### Results for crystals of space group P3m1: band gaps

VASP calculations at the HLE17 level provide the band gaps listed here for 17 crystals of space group P3m1. r2SCAN was used beforehand to relax the crystal structures. The column for mean atomic mass is derived from the formula alone.

| crystal | mean atomic mass (u) | band gap (eV) |
|---|---|---|
| HfZnN2 | 68.0 | 2.6 |
| Si4GeC5 | 24.5 | 2.5 |
| ZrZnN2 | 46.2 | 2.4 |
| CdZnS2 | 60.5 | 2.3 |
| MgZnHgS3 | 64.4 | 1.8 |
| ZnBeHgS3 | 61.9 | 1.7 |
| Si11Ge | 31.8 | 1.4 |
| Si4SnC5 | 29.1 | 1.4 |
| TiZnN2 | 35.3 | 1.3 |
| ZrSi4C5 | 26.4 | 1.2 |
| AlInAsP | 61.9 | 1.1 |
| GaIn3P4 | 67.3 | 0.9 |
| Si11Sn | 35.6 | 0.5 |
| GaIn3N4 | 58.8 | 0.4 |
| AlInSbAs | 84.6 | 0.2 |
| Si11C | 26.7 | 0.0 |
| TaSi4C5 | 35.3 | 0.0 |

The series TiZnN2 1.3 eV, ZrZnN2 2.4 eV, HfZnN2 2.6 eV changes one element down a group, and each step raises the band gap. In these data, mean atomic mass and band gap do not appear to be related in any clear way. For HfZnN2, mean atomic mass is 68.0 u and band gap is 2.6 eV. For GaIn3P4, mean atomic mass is nearly the same at 67.3 u, while band gap is clearly different at 0.9 eV. Band gap averages 2.0 eV among the 6 crystals that contain zinc and 0.9 eV among the others.